We ran PET-OMat-S calculations in UPET on 17 sulfur vacancies and collected their maximum shift of a host atom, outward shift of the neighbours and defect formation energy in the table below.

| crystal | crystal structure | defect | max. shift of a host atom (Å) | mean outward shift of neighbours (Å) | defect formation energy (eV) |
|---|---|---|---|---|---|
| Ga2SeS2 | I4_1md | S vacancy, cell of 39 atoms | 1.06 | 0.068 | 2.2 |
| HfS2 | – | S vacancy, sheet, cell of 35 atoms | 0.91 | 0.330 | −0.1 |
| Zn2SeS | P3m1 | S vacancy (site 3 of 3), cell of 35 atoms | 0.75 | −0.060 | 3.5 |
| Zn5Se2S3 | R3m | S vacancy (site 3 of 3), cell of 29 atoms | 0.72 | −0.198 | 3.6 |
| MgCdS2 | R-3m | S vacancy, cell of 27 atoms | 0.67 | −0.190 | 2.4 |
| MgZn3Se2S2 | Amm2 | S vacancy, cell of 31 atoms | 0.64 | −0.182 | 3.6 |
| ZnCd6S7 | R3 | S vacancy (site 1 of 3), cell of 27 atoms | 0.61 | −0.205 | 2.5 |
| Zn6SeS5 | P3m1 | S vacancy (site 4 of 5), cell of 35 atoms | 0.60 | −0.247 | 3.7 |
| Zn5CdSeS5 | P3m1 | S vacancy (site 5 of 5), cell of 35 atoms | 0.50 | −0.269 | 1.9 |
| Sn2SeS3 | Imm2 | S vacancy (site 2 of 3), cell of 23 atoms | 0.47 | 0.116 | 1.3 |
| ZnS | R3m | S vacancy (site 4 of 5), cell of 29 atoms | 0.44 | −0.218 | 2.0 |
| CoSbS | P2_13 | S vacancy, cell of 23 atoms | 0.36 | −0.037 | 2.7 |
| Ti3SeS5 | – | S vacancy (site 2 of 5), sheet, cell of 26 atoms | 0.35 | 0.332 | 1.8 |
| Pb3SeS2 | C2/m | S vacancy (site 1 of 3), cell of 35 atoms | 0.16 | 0.033 | 2.2 |
| Sr4Se3S | Pm-3m | S vacancy, cell of 31 atoms | 0.08 | 0.077 | 4.7 |
| ReMoTe2S2 | Imm2 | S vacancy (next to 2 Mo and 1 Re), cell of 23 atoms | 0.06 | −0.028 | 3.8 |
| GdS | rock salt | S vacancy, cell of 31 atoms | 0.03 | 0.032 | 0.4 |

Do not look for a trend between the outward shift of the neighbours and the maximum shift of a host atom here, because the table does not show one. Although the S vacancy in HfS2 and the S vacancy in Ti3SeS5 are close in outward shift of the neighbours (0.330 Å and 0.332 Å), they are well apart in maximum shift of a host atom (0.91 Å and 0.35 Å). No crystal in the table has a maximum shift of a host atom above that of the S vacancy in Ga2SeS2 (1.06 Å) or below that of the S vacancy in GdS (0.03 Å). All defects here are neutral. Their energies refer to atoms exchanged with the pure elements.